Calculated effective electron mass and volume per atom of crystals that contain lead

We calculated the effective electron mass and volume per atom of 10 crystals that contain lead with LDA as implemented in SIESTA, and the values are collected in the table. The values of mean atomic mass were taken from the formulas and were not part of the computed results. Not all of the crystals considered here are known to be accessible in practice, since some exist only on paper, and calculations of this kind do not settle the question.

| crystal | structure | mean atomic mass (u) | electron mass (mₑ) | volume per atom (Å³) |
|---|---|---|---|---|
| Li2Nb2PbO7 | I4/mmm | 43 | 0.42 | 11.431 |
| PbF4 | I4/mmm | 57 | 0.56 | 13.777 |
| Ga2PbO4 | Ama2 | 59 | 1.09 | 14.521 |
| Sr2HfPbO6 | C2/m | 66 | 0.38 | 13.765 |
| Sr3PbO4 | I4mm | 67 | 0.58 | 16.006 |
| TiSnPb2O6 | I4mm | 68 | 0.31 | 12.698 |
| SnPbO3 | cubic perovskite | 75 | 0.23 | 13.380 |
| SnPbO3 | P4mm | 75 | 0.27 | 13.672 |
| HfPbO3 | cubic perovskite | 87 | 0.26 | 13.568 |
| Pb6TeSe5 | P-6m2 | 147 | 0.20 | 35.430 |

- A tendency was seen for the mean atomic mass to be lower in crystals with a larger effective electron mass.
- The trend was broken by Ga2PbO4 and Li2Nb2PbO7: although the effective electron mass was larger for Ga2PbO4 (1.09 mₑ) than for Li2Nb2PbO7 (0.42 mₑ), the mean atomic mass of Ga2PbO4 was higher, at 59 u against 43 u.
- For the 3 crystals that contain tin, the effective electron mass averaged 0.27 mₑ. The other crystals averaged 0.50 mₑ.
- Of the crystals in the table, Ga2PbO4 had the largest effective electron mass (1.09 mₑ) and Pb6TeSe5 the smallest effective electron mass (0.20 mₑ).